# Results for crystals with the half-Heusler structure: maximum atomic spin moment and Fermi velocity

Calculations with PBEsol in GPAW were carried out for 8 crystals with the half-Heusler structure, and the resulting maximum atomic spin moment and Fermi velocity are collected below. The geometries were taken from an earlier relaxation with PBE.

```
crystal  max. spin moment of an atom (μB)  mean Fermi velocity (×10⁵ m/s)
HfCoSi                               0.16                             1.7
HfVSi                                2.12                             2.8
MnCoSb                               3.10                             3.3
MnPtSn                               3.67                             5.2
MnPtAs                               3.71                             6.2
MnPtSb                               3.77                             7.0
MnPdSb                               3.82                             7.4
MnNiSb                               3.58                             7.9
```

The largest maximum atomic spin moment in the table is found for MnPdSb (3.82 μB), the smallest for HfCoSi (0.16 μB). A general tendency is seen: as the maximum atomic spin moment becomes larger, the Fermi velocity mostly becomes higher too.

The tendency does not hold for MnPtAs compared with MnNiSb. With maximum atomic spin moment values of 3.71 μB and 3.58 μB, their Fermi velocities are 6.2 ×10⁵ m/s and 7.9 ×10⁵ m/s, so the Fermi velocity of MnPtAs is lower. No steady trend in the maximum atomic spin moment is seen when one element is replaced by the next in its group: MnNiSb 3.58 μB, MnPdSb 3.82 μB, MnPtSb 3.77 μB. The 3 crystals that contain platinum have a mean maximum atomic spin moment of 3.72 μB, the others one of 2.56 μB.